### Electron affinity, minimum direct gap and ionisation energy of sheets that contain antimony

The table lists the electron affinity, minimum direct gap and ionisation energy of 14 sheets that contain antimony, which we calculate with LDA in VASP. We use crystal structures that were previously relaxed with PBE+D3(BJ).

| crystal | form | electron affinity (eV) | minimum direct gap (eV) | ionisation energy (eV) |
|---|---|---|---|---|
| BiSbTe3 | 2 layers | 4.65 | 0.5 | 5.056 |
| ScSbTe3 | 2 layers | 5.13 | 0.7 | 5.415 |
| Sb2Se3 | 4 layers | 4.55 | 0.8 | 5.223 |
| BiSb3Te6 | 2 layers | 4.64 | 0.4 | 4.998 |
| GaSbTeSe2 | 2 layers | 4.99 | 0.4 | 5.248 |
| BiSbN2F2 | 2 layers | 5.13 | 1.9 | 6.839 |
| BiSbS3 | 2 layers | 5.50 | 0.6 | 6.044 |
| Sb2Te3 | single layer | 4.32 | 0.8 | 5.040 |
| BiSbS2I2 | 2 layers | 4.87 | 1.5 | 6.385 |
| BiSbSe3 | single layer | 5.15 | 1.0 | 5.890 |
| Sb2S3 | 3 layers | 4.51 | 1.2 | 5.592 |
| BiSbTe2Se | single layer | 4.68 | 1.0 | 5.365 |
| Bi2Sb2Te3Se3 | single layer | 5.05 | 0.7 | 5.416 |
| Bi3SbTe6 | 2 layers | 4.74 | 0.5 | 5.175 |

The 8 crystals that contain tellurium have a mean minimum direct gap of 0.6 eV, and the others one of 1.2 eV. Crystals with a higher ionisation energy tend to have a larger minimum direct gap as well, although the trend is not strict. The tendency does not hold for BiSbS3 and BiSbTe2Se. With an ionisation energy of 6.044 eV, BiSbS3 exceeds BiSbTe2Se (5.365 eV) in this respect, but its minimum direct gap of 0.6 eV is smaller than that of BiSbTe2Se, which is 1.0 eV.